The following table contains calculated defect formation energy and gap between filled and empty levels for 10 point defects in crystals that contain oxygen. The calculations were done with PBE in VASP 6.6.1.

| crystal | crystal structure | defect | defect formation energy (eV) | gap between filled and empty levels (eV) |
|---|---|---|---|---|
| Mg2TiO4 | spinel | Ti vacancy, cell of 27 atoms | 15.71 | 0.017 |
| La4Ti5Te3O24 | P1 | Ti vacancy (site 1 of 5), cell of 35 atoms | 11.08 | 0.000 |
| MgMoH2O5 | P-1 | Mo vacancy, cell of 35 atoms | 10.96 | 2.254 |
| MgZnO2 | R3m | Zn vacancy (site 1 of 2), cell of 31 atoms | 5.41 | 0.000 |
| Al3InO6 | R3 | Al interstitial, cell of 41 atoms | 4.66 | 0.000 |
| GaInO3 | R-3 | O vacancy, cell of 39 atoms | 3.70 | 1.260 |
| Al2O3 | C2/m | H interstitial, cell of 61 atoms | 3.10 | 0.000 |
| YNbO4 | P2_1 | Y interstitial, cell of 25 atoms | 2.50 | 0.000 |
| NaLiTa2O6 | R3 | Li-on-Na antisite, cell of 40 atoms | -0.25 | 3.378 |
| AlInCdO4 | R3m | In-on-Cd antisite, cell of 28 atoms | -0.50 | 0.000 |

- The Ti vacancy in Mg2TiO4 has the highest defect formation energy in the table, at 15.71 eV, while the lowest defect formation energy, -0.50 eV, belongs to the In-on-Cd antisite in AlInCdO4.
- I could not identify a clear trend linking the gaps between filled and empty levels to the defect formation energies in this set.
- Separating the 3 crystals that contain magnesium from the rest gives mean defect formation energies of 10.69 eV and 3.47 eV, respectively.

The defects are neutral, and their energies are for atoms exchanged with the pure elements.